**Computed minimum direct gaps of selected crystals of space group C2/m**

Values of minimum direct gaps were computed with G0W0@PBE in VASP 6.6.1 for 8 crystals of space group C2/m. They are listed below. The crystal structures had been relaxed with r2SCAN before these calculations. The mean atomic mass is not a result of the calculations. It follows directly from the chemical formula.

| crystal | minimum direct gap (eV) | mean atomic mass (u) |
|---|---|---|
| Si3GeO8 | 6.754 | 24 |
| C | 5.922 | 12 |
| In2Si2O7 | 5.017 | 36 |
| Li2ScBiS4 | 3.233 | 50 |
| Ge3SnO8 | 3.175 | 39 |
| YSc4InN6 | 2.417 | 39 |
| Ge3PbO8 | 1.504 | 46 |
| LiAsSe2 | 0.677 | 60 |

- There is a tendency for the mean atomic mass to be lower in crystals whose minimum direct gap is larger.
- Li2ScBiS4 has a larger minimum direct gap than YSc4InN6 (3.233 eV against 2.417 eV), but its mean atomic mass is higher (50 u against 39 u).
- Of all crystals in the table, Si3GeO8 has the largest minimum direct gap, at 6.754 eV. LiAsSe2 has the smallest, at 0.677 eV.